Transverse speed of sound, Poisson's ratio and lattice thermal conductivity at 300 K computed for crystals that contain zirconium

Calculations with PET-OMAD-S in UPET were carried out for 6 crystals that contain zirconium, and the resulting transverse speed of sound, Poisson's ratio and lattice thermal conductivity at 300 K are tabulated below.

| crystal | transverse speed of sound (km/s) | Poisson's ratio | lattice thermal conductivity at 300 K (W/(m K)) |
|---|---|---|---|
| ZrPdSi (half-Heusler) | 2.79 | 0.330 | 26.96 |
| ZrPtGe (half-Heusler) | 2.38 | 0.326 | 13.52 |
| Sr6ZrO8 (Fm-3m) | 3.37 | 0.249 | 4.38 |
| ZrO2 (P2_1/c) | 3.76 | 0.276 | 9.06 |
| Ba2ZrTiO6 (Fm-3m) | 3.98 | 0.244 | 5.88 |
| ZrGeC2 (P3m1) | 2.97 | 0.352 | 39.27 |

ZrGeC2 has the highest lattice thermal conductivity at 300 K of the table, 39.27 W/(m K), and Sr6ZrO8 the lowest, 4.38 W/(m K). The lattice thermal conductivity at 300 K mostly increases along with the Poisson's ratio. An exception is Sr6ZrO8: its Poisson's ratio is higher than that of Ba2ZrTiO6 (0.249 against 0.244), yet its lattice thermal conductivity at 300 K is lower (4.38 W/(m K) against 5.88 W/(m K)).